### Table of maximum atomic spin moment and maximum gap near the Fermi level for point defects in crystals that contain oxygen

Listed below are 18 point defects in crystals that contain oxygen with their maximum atomic spin moment and maximum gap near the Fermi level. All values were computed with HSE06 using the unnamed plane-wave code. The geometries were taken from a prior relaxation with PBE.

```
crystal     crystal structure                                             defect  max. spin moment of an atom (μB)  max. gap near the Fermi level (eV)
InGaZnO4                  R3m                          N-doped, cell of 28 atoms                              0.57                                 1.5
Ba3HfTi2O9               Pmm2  Hf-on-Ba antisite (site 2 of 2), cell of 30 atoms                              0.33                                 3.1
LiSiNO                 Pca2_1                         Cd-doped, cell of 32 atoms                              0.10                                 3.7
ScAl3O6                    R3         Al vacancy (site 2 of 3), cell of 39 atoms                              0.53                                 5.7
Mn5O8                    C2/m                          W-doped, cell of 26 atoms                              3.90                                 1.0
ScInCdO4                  R3m                       In vacancy, cell of 27 atoms                              0.61                                 1.3
Mg2SiO4                spinel                Mg-on-Si antisite, cell of 56 atoms                              0.28                                 6.3
ScInO3               P6_3/mmc                       In vacancy, cell of 29 atoms                              0.30                                 3.1
ScTaO4                   C2/c                       Ta vacancy, cell of 23 atoms                              1.05                                 2.3
Mn2NiO3                 P-3m1                   O interstitial, cell of 49 atoms                              4.16                                 2.0
ZrHfSi2O8                 I-4         Si vacancy (site 2 of 2), cell of 59 atoms                              0.76                                 3.1
Zr2HfTiO8                  Pm         Zr vacancy (site 1 of 2), cell of 23 atoms                              0.90                                 1.5
AlFe2BiO6                  R3                         Pb-doped, cell of 40 atoms                              3.95                                 2.1
GaBO3                    R-3c                       Ga vacancy, cell of 39 atoms                              0.25                                 4.8
Al4Bi2O9                 Pbam         Al vacancy (6-fold site), cell of 29 atoms                              0.55                                 2.1
NaMnO2                   P2/c                         Zn-doped, cell of 32 atoms                              3.31                                 1.6
Zr3TiO8                 I-42m         Zr vacancy (8-fold site), cell of 23 atoms                              0.58                                 2.7
Na2LiRh3O6               C2/m                          F-doped, cell of 36 atoms                              0.55                                 1.7
```

Crystals with a larger maximum gap near the Fermi level tend to have a smaller maximum atomic spin moment. The trend does not hold for Pb-doped AlFe2BiO6 relative to the In vacancy in ScInCdO4: maximum gap near the Fermi level 2.1 eV against 1.3 eV, maximum atomic spin moment 3.95 μB against 0.61 μB. The crystal with the larger maximum gap near the Fermi level thus has the larger maximum atomic spin moment. A further exception is the Ta vacancy in ScTaO4. Its maximum gap near the Fermi level of 2.3 eV is larger than the 1.5 eV of N-doped InGaZnO4, yet its maximum atomic spin moment of 1.05 μB is larger than the 0.57 μB of N-doped InGaZnO4.